# The minimum optical phonon frequency, bulk modulus and elastic constant C33 of crystals of space group P-62m

The table below gives the minimum optical phonon frequency, bulk modulus and elastic constant C33 of 11 crystals of space group P-62m. All values come from PBEsol calculations carried out in the unnamed code.

| crystal | min. optical phonon at Γ (cm⁻¹) | bulk modulus (GPa) | C33 (GPa) |
|---|---|---|---|
| TaMo2N3 | 159 | 370.35 | 797.60 |
| Ta2MoN3 | 175 | 333.38 | 650.07 |
| Ti3In3Ir2 | 77 | 152.59 | 266.18 |
| Zr3Al3NiCu2 | 132 | 137.54 | 194.53 |
| ThNa2F6 | −50 | 54.63 | 150.27 |
| Cd6SeS5 | 55 | 79.75 | 141.78 |
| ThK2F6 | 59 | 46.72 | 130.65 |
| ThRb2F6 | 46 | 45.19 | 122.03 |
| ThCs2F6 | 38 | 44.09 | 114.27 |
| SrLiP | 99 | 46.37 | 105.65 |
| YCdPd | 69 | 93.23 | 96.68 |

As a rule, though not without exception, the crystals with the higher minimum optical phonon frequency also show the higher bulk modulus. Compare SrLiP with Cd6SeS5. The minimum optical phonon frequency of SrLiP is higher (99 cm⁻¹ against 55 cm⁻¹), while its bulk modulus is lower (46.37 GPa against 79.75 GPa).

For the 4 crystals that contain fluorine, the minimum optical phonon frequency averages 23 cm⁻¹. The remaining crystals average 109 cm⁻¹. For the minimum optical phonon frequency, Ta2MoN3 marks the upper end of the table at 175 cm⁻¹, and ThNa2F6 marks the lower end at −50 cm⁻¹. We follow the usual convention and print imaginary phonon frequencies as negative values. Any such value tells us that the structure is unstable as it stands.